The table lists band gaps for 13 crystals of space group P-3m1 that contain oxygen, calculated with G0W0@PBEsol in VASP 6.6.1. The calculations use structures relaxed with PBEsol. Mean atomic masses follow from the chemical formulas and are not results of the calculations.

| crystal | mean atomic mass (u) | band gap (eV) |
|---|---|---|
| LaYO3 | 55 | 5.5 |
| ScAl2BiO6 | 40 | 2.9 |
| YScAl2O6 | 28 | 5.8 |
| ScInCu2O4 | 44 | 1.8 |
| ScGa2InO6 | 40 | 3.7 |
| Sc2O3 | 28 | 5.5 |
| AlGaAg2O4 | 47 | 2.3 |
| ScAlCu2O4 | 33 | 3.1 |
| AlGaCu2O4 | 36 | 2.5 |
| Hf2SnO6 | 64 | 3.9 |
| MgZnCdO3 | 42 | 2.3 |
| Y2O3 | 45 | 5.9 |
| Mg2ZnO3 | 27 | 5.2 |

The band gap varies without clear regard to the mean atomic mass. Y2O3 has the largest band gap in the table, 5.9 eV. The smallest band gap, 1.8 eV, belongs to ScInCu2O4.

Calculations of this kind do not show whether all of these crystals can be made, and some exist only on paper.